This section collects the maximum gap near the Fermi level and distance to the site's neighbours of 15 point defects in crystals that contain germanium. Every value was obtained from PBE calculations carried out in VASP.

```
crystal,crystal structure,defect,max. gap near the Fermi level (eV),mean distance to neighbours (Å)
Sc2GeTe4,I-4m2,25% Pb,0.335,3.170
GeSnTeSe,R3m,14.3% Br,0.459,3.167
Sc2Ge2S5,–,"5% N, sheet",1.217,2.498
Si3Ge,P3m1,"P-doped, cell of 36 atoms",0.391,2.388
Ge3N4,I-43d,"Se-doped, cell of 28 atoms",0.513,2.357
HfGeO4,Cmmm,"Bi-doped, cell of 24 atoms",1.293,2.224
GeSn3O8,Pmmm,"Bi-doped, cell of 24 atoms",0.584,2.183
Na2ZnGeO4,C2/m,"Cu-doped, cell of 32 atoms",0.657,2.144
Si5GeN8,R-3m,"Ce-doped, cell of 56 atoms",1.719,2.125
TiGe2SnO6,R3m,"Hf-doped, cell of 40 atoms",1.528,2.092
Ge2SiN4,P2_1/m,"Sb-doped, cell of 28 atoms",1.292,2.059
GeSnO4,I4_1md,16.7% Sb,0.379,2.040
Si3Ge3N8,R-3m,"Sb-doped, cell of 28 atoms",1.549,2.019
SiGe3O8,P2/m,8.33% Al,2.129,1.903
SiGeO4,C2,"N-doped, cell of 36 atoms",2.480,1.852
```

Among all entries, the largest distance to the site's neighbours is found for Sc2GeTe4 with 25% Pb and the smallest distance to the site's neighbours for N-doped SiGeO4, with values of 3.170 Å and 1.852 Å respectively. The distance to the site's neighbours and the maximum gap near the Fermi level broadly move in opposite directions. Where the distance to the site's neighbours is larger, the maximum gap near the Fermi level is usually smaller.

A counterexample is provided by Sc2Ge2S5 with 5% N, whose distance to the site's neighbours of 2.498 Å is larger than the 2.040 Å of GeSnO4 with 16.7% Sb, while its maximum gap near the Fermi level of 1.217 eV is larger than that of GeSnO4 with 16.7% Sb, which is 0.379 eV. Separating the table into the 7 crystals that contain oxygen and the rest gives mean values of the distance to the site's neighbours of 2.063 Å and 2.473 Å respectively.